**Films that contain oxygen and their ionisation energy, surface energy and minimum direct gap**

The table below lists the ionisation energy, surface energy and minimum direct gap of 16 films that contain oxygen, calculated with PBE in CP2K.

| crystal | crystal structure | film | ionisation energy (eV) | surface energy (J/m²) | minimum direct gap (eV) |
|---|---|---|---|---|---|
| TiSiO4(010) | Pmn2_1 | 9.0 Å | 7.6 | 0.559 | 3.0 |
| LaAgO2(11-20) | R-3m | 3.8 Å | 4.8 | 0.573 | 2.9 |
| TaNbO5(100) | Pmn2_1 | 5.8 Å | 6.2 | 0.634 | 2.6 |
| ScNbO4(001) | I4_1/a | 8.0 Å | 7.6 | 0.648 | 3.4 |
| NaLuO2(001) | I4_1/amd | 10.1 Å | 4.2 | 0.808 | 2.9 |
| LuTaO4(010) | Pc | 15.3 Å | 7.3 | 0.835 | 3.9 |
| ScAl2InO6(010) | P2_1/c | 7.7 Å | 5.9 | 1.001 | 1.6 |
| ZrO2(100) | P4_2/mnm | 9.8 Å | 7.7 | 1.036 | 3.9 |
| SnO2(100) | rutile | 12.1 Å | 8.1 | 1.091 | 0.9 |
| HfSnO4(001) | P2/c | 5.3 Å | 6.0 | 1.198 | 1.7 |
| In2O3(10-11) | R-3c | 9.2 Å | 6.6 | 1.311 | 0.9 |
| SiGeO4(001) | P2_1 | 14.3 Å | 7.9 | 1.398 | 2.6 |
| AlGaO3(11-20) | R-3 | 7.4 Å | 7.1 | 1.558 | 2.2 |
| YTaO4(001) | P2_1 | 5.4 Å | 3.6 | 1.730 | 2.8 |
| MgTiO3(0001) | R-3 | 9.4 Å | 4.3 | 1.851 | 2.5 |
| SiO2(0001) | P3_221 | 9.1 Å | 8.5 | 2.175 | 4.0 |

The highest surface energy in the table belongs to SiO2(0001) (2.175 J/m²), the lowest to TiSiO4(010) (0.559 J/m²). Sorting by minimum direct gap does not sort the crystals by surface energy in any clear way, so the two seem unrelated in this table.